Table of density and density of states near the Fermi level for crystals that contain cobalt

Below are calculated density and density of states near the Fermi level for 12 crystals that contain cobalt. The values come from LDA calculations run in VASP. Unlike the other columns, the mean atomic mass does not come from the calculations but from the formula.

```
crystal      structure  density (g/cm³)  mean atomic mass (u)  DOS within 0.2 eV of the Fermi level (states/eV per atom)
CoW            WC type            15.80                   121                                                        1.1
CoWAs           P4/nmm            13.48                   106                                                        1.0
AlCoW           P3_112            11.53                    90                                                        0.7
CoRh              Pmmn            11.37                    81                                                        1.4
Al3CoAu           P3m1             7.60                    67                                                        0.2
NbVCo6          P4/mmm             9.66                    62                                                        0.9
Co2RuSi        Heusler             9.12                    62                                                        1.6
V2Co      antifluorite             6.69                    54                                                        1.7
Al2CoRu        Heusler             7.39                    53                                                        0.6
AlFeCo2        Heusler             7.73                    50                                                        0.5
Co2PdSi6         P-3m1             5.45                    44                                                        0.3
TiCoSi4           Amm2             4.84                    37                                                        0.5
```

CoW has the highest density in the table (15.80 g/cm³), and TiCoSi4 has the lowest density (4.84 g/cm³). A higher mean atomic mass mostly goes with a higher density.

Compare V2Co and AlFeCo2: mean atomic mass 54 u and 50 u, density 6.69 g/cm³ and 7.73 g/cm³. Despite the higher mean atomic mass, V2Co has the lower density. V2Co has the heavier atoms but is the less dense of the two, because they take up more room: 13.31 Å³ per atom against 10.77 Å³ for AlFeCo2.